# Values of formation energy and effective electron mass across crystals that contain barium

This table holds the formation energy and effective electron mass for 17 crystals that contain barium. None of it is measured: the numbers were computed with LDA, using VASP.

```
crystal,formation energy (eV/atom),electron mass (mₑ)
BaSrHf2O6 (P4/mmm),-3.78,0.449
BaCaHf2O6 (Fm-3m),-3.71,0.461
BaTiO3 (cubic perovskite),-3.53,0.548
Ba2LiLaTi4O12 (I4/mmm),-3.48,0.563
BaHfAl2O6 (R32),-3.35,0.564
BaZr2PbO6 (Pmm2),-3.26,0.661
BaSrHfSnO6 (P4mm),-3.22,0.330
Ba2TiSnO6 (P4/mmm),-3.07,0.396
BaSr5O6 (P-62m),-3.01,0.669
Ba2TaBiO6 (Fm-3m),-2.90,0.740
Ba2GaInO4F2 (I4/mmm),-2.81,0.267
Ba2TiPbO6 (P4/mmm),-2.75,0.176
Ba2I2O (Ibam),-2.59,0.500
Ba3NaBiO6 (R-3c),-2.41,0.501
Ba2CuBrO2 (R-3m),-2.27,0.934
CsBa2PCl2 (P-6m2),-1.82,0.416
BaCa2Sb2 (P-3m1),-1.09,0.482
```

The largest effective electron mass belongs to Ba2CuBrO2, with 0.934 mₑ, and the smallest effective electron mass to Ba2TiPbO6, with 0.176 mₑ. Plotting the formation energy against the effective electron mass for this set gives no clear pattern.